Computed formation energy, maximum zone-centre phonon frequency without LO shift and mean nearest-neighbour distance for a set of crystals that contain gold

The table lists the formation energy, maximum zone-centre phonon frequency without LO shift and mean nearest-neighbour distance of 12 crystals that contain gold, calculated with PBEsol in the unnamed plane-wave code.

| crystal | formation energy (eV/atom) | max. phonon at Γ, no LO shift (cm⁻¹) | mean nearest-neighbour distance (Å) |
|---|---|---|---|
| Y2ScAu3O6 (C2/m) | −2.26 | 661.28 | 2.061 |
| AgAu3O2 (R-3m) | 0.04 | 559.42 | 2.066 |
| LiAu2 (CdI2 type) | −0.32 | 410.52 | 2.685 |
| GaAuS2 (I-42d) | −0.38 | 347.21 | 2.342 |
| Ga3AuAs2Se2 (P-4m2) | −0.28 | 264.25 | 2.466 |
| In2Ni2Au (P3m1) | −0.17 | 236.35 | 2.561 |
| Zn3Au (Cu3Au type) | −0.13 | 180.90 | 2.742 |
| SrZnAu5 (I-4m2) | −0.41 | 180.68 | 2.782 |
| LaGaAu (P6_3/mmc) | −0.78 | 180.03 | 2.849 |
| InAu2 (I4/mcm) | −0.13 | 173.98 | 2.782 |
| AuSnSb (Pmn2_1) | −0.14 | 167.11 | 2.716 |
| In7Au4Sb (P-43m) | −0.22 | 146.81 | 2.837 |

Within this set, the formation energy gives no useful indication of the maximum zone-centre phonon frequency without LO shift. The formation energy ranges from −2.26 eV/atom for Y2ScAu3O6 to 0.04 eV/atom for AgAu3O2.